# Crystals of three elements: density and volume per atom

Here are the density and volume per atom of 11 crystals of three elements, as obtained from PET-OMat-S calculations with UPET 0.3.1. The mean atomic mass is not a calculated result. It follows directly from the chemical formula.

| crystal | structure | density (g/cm³) | volume per atom (Å³) | mean atomic mass (u) |
|---|---|---|---|---|
| Zr2Hf3N5 | Immm | 11.04 | 11.85 | 79 |
| Co3Cu3Sn2 | Amm2 | 9.27 | 13.55 | 76 |
| VCo6Ge6 | P6/mmm | 8.32 | 12.90 | 65 |
| AlCo2Ni | P2_1/m | 7.35 | 11.49 | 51 |
| GeSnO2 | Imma | 5.49 | 16.90 | 56 |
| Sr3Ti2O7 | I4/mmm | 4.91 | 13.25 | 39 |
| Al4CuRu | I422 | 4.81 | 15.69 | 45 |
| YVO4 | I4_1/a | 4.63 | 12.18 | 34 |
| Sc3InB | Pm-3m | 4.19 | 20.64 | 52 |
| Na4HgP2 | R-3m | 3.15 | 26.67 | 51 |
| K2PtSi2 | P-3m1 | 2.88 | 38.05 | 66 |

The volume per atom and the density tend to move in opposite directions in this table. An exception to this is Co3Cu3Sn2 compared with YVO4. Its volume per atom is larger (13.55 Å³ against 12.18 Å³), and still its density (9.27 g/cm³) is higher than that of YVO4 (4.63 g/cm³).

Density is mean atomic mass divided by volume per atom. For Co3Cu3Sn2 the volume per atom is larger than for YVO4, but the mean atomic mass is 76 u against 34 u, and that is enough to make Co3Cu3Sn2 the denser crystal. K2PtSi2 has the largest volume per atom in the table at 38.05 Å³, and AlCo2Ni the smallest volume per atom at 11.49 Å³.